Effective electron mass, effective hole mass and band gap in crystals of space group Fm-3m

For 6 crystals of space group Fm-3m I give here the effective electron mass, effective hole mass and band gap. The values come from my own calculations with PBE, run in PySCF. Before these calculations I relaxed the crystal structures with a different method, PBEsol. The mean atomic mass in the table is not a result of the calculations. It follows directly from the formula.

| crystal | electron mass (mₑ) | hole mass (mₑ) | band gap (eV) | mean atomic mass (u) |
|---|---|---|---|---|
| Li3P | 0.4 | 0.401 | 1.53 | 12.95 |
| Li3As | 0.4 | 0.339 | 1.19 | 23.94 |
| Li3Sb | 0.4 | 0.273 | 0.74 | 35.65 |
| LuScAl2O6 | 0.6 | 0.678 | 1.77 | 36.99 |
| LuAl2BiO6 | 0.2 | 0.918 | 2.20 | 53.39 |
| Cs2GePbI6 | 0.1 | 0.064 | 0.70 | 130.71 |

I find no exception: each crystal holds the same place whether I rank by band gap or by effective hole mass. The band gap ranges from 0.70 eV for Cs2GePbI6 to 2.20 eV for LuAl2BiO6. In the series Li3P 1.53 eV, Li3As 1.19 eV, Li3Sb 0.74 eV a single element is replaced by the next one down its group each time, and each replacement lowers the band gap.